### Results for crystals that contain zirconium: band gaps

The band gaps shown here for 9 crystals that contain zirconium come from MGGAC calculations run in VASP. Before these calculations, all structures had been relaxed with r2SCAN. The mean atomic mass column comes straight from the chemical formula, not from the calculations.

| crystal | band gap (eV) | mean atomic mass (u) |
|---|---|---|
| La2ZrPbO6 (R32) | 2.1 | 67.2 |
| Zr2TiZn3N6 (P31m) | 2.2 | 42.5 |
| MgZrN2 (R-3m) | 1.7 | 35.9 |
| ZrZnN2 (P3m1) | 2.7 | 46.2 |
| ZrO (P-62m) | 0.0 | 53.6 |
| ZrHfPb2O6 (P4/mmm) | 2.9 | 78.0 |
| ZrHfPd6 (P4/mmm) | 0.0 | 113.5 |
| ZrAl2PbO6 (R32) | 2.2 | 44.8 |
| BaZrN2 (P4/nmm) | 1.7 | 64.1 |

Sorting by band gap doesn't bring the mean atomic mass into any clear order here. The mean band gap is 2.4 eV across the 3 crystals that contain lead, compared with 1.4 eV across the others.